Below you'll find 9 crystals of space group Cmmm that contain silver with their formation energy and bulk modulus. These are calculated values. The method was MACE-MPA-0, run in MACE.

```
crystal	formation energy (eV/atom)	bulk modulus (GPa)
Na6AgAuO4	-1.1552	36.4
LiTa2AgS6	-0.6246	78.8
Al8Ni6CuAg	-0.5067	152.8
In3Ni2Ag	-0.0992	79.6
Ni3Ag	0.2521	159.8
CoCu2Ag	0.2625	131.4
TaAg	0.3553	132.8
AgMo	0.5014	182.8
AgRu3	0.5345	235.8
```

Crystals with a higher formation energy mostly have a higher bulk modulus as well. It is a tendency, not a strict rule. CoCu2Ag and Al8Ni6CuAg go against this. CoCu2Ag has the higher formation energy, 0.2625 eV/atom against -0.5067 eV/atom. Yet its bulk modulus is lower, 131.4 GPa against 152.8 GPa. The formation energy of AgRu3 is the highest here, 0.5345 eV/atom. The formation energy of Na6AgAuO4 is the lowest, -1.1552 eV/atom.